**Surface energy and mean nearest-neighbour distance of films with (10-11) faces**

The table below lists 11 films with (10-11) faces. For each crystal it gives the surface energy and mean nearest-neighbour distance. All values were calculated with PET-OMAD-S in UPET.

| crystal | crystal structure | film | surface energy (J/m²) | mean nearest-neighbour distance (Å) |
|---|---|---|---|---|
| Fe(10-11) | hcp | 7.5 Å | 3.162 | 2.3126 |
| Mg3P2(10-11) | P-3m1 | 12.5 Å | 1.008 | 2.5109 |
| CaZn2As2(10-11) | P-3m1 | 9.7 Å | 0.829 | 2.5411 |
| SrAl2Si2(10-11) | P-3m1 | 13.1 Å | 1.021 | 2.6054 |
| CdIr4(10-11) | R-3m | 7.1 Å | 2.320 | 2.6120 |
| Ba2N(10-11) | R-3m | 10.1 Å | 0.155 | 2.6123 |
| Ga3Ge2(10-11) | R-3m | 10.5 Å | 0.427 | 2.6373 |
| SnSb2Te2S2(10-11) | R-3m | 3.5 Å | 0.411 | 2.6591 |
| Li3Al2(10-11) | R-3m | 11.1 Å | 0.886 | 2.7126 |
| LaAu2(10-11) | P6/mmm | 8.1 Å | 0.723 | 2.8839 |
| Te(10-11) | P3_121 | 9.5 Å | 0.100 | 2.9948 |

There is a tendency in the table. Crystals with a higher surface energy generally show a smaller mean nearest-neighbour distance. It holds for most crystals, but not necessarily for all. The trend has exceptions, and Li3Al2(10-11) and Ba2N(10-11) are one example. Li3Al2(10-11) has a higher surface energy than Ba2N(10-11) (0.886 J/m² versus 0.155 J/m²). Still, the mean nearest-neighbour distance of Li3Al2(10-11) is larger (2.7126 Å versus 2.6123 Å). Let us start with the surface energy. Fe(10-11) has the highest surface energy in the table, at 3.162 J/m². Te(10-11) has the lowest, at 0.100 J/m².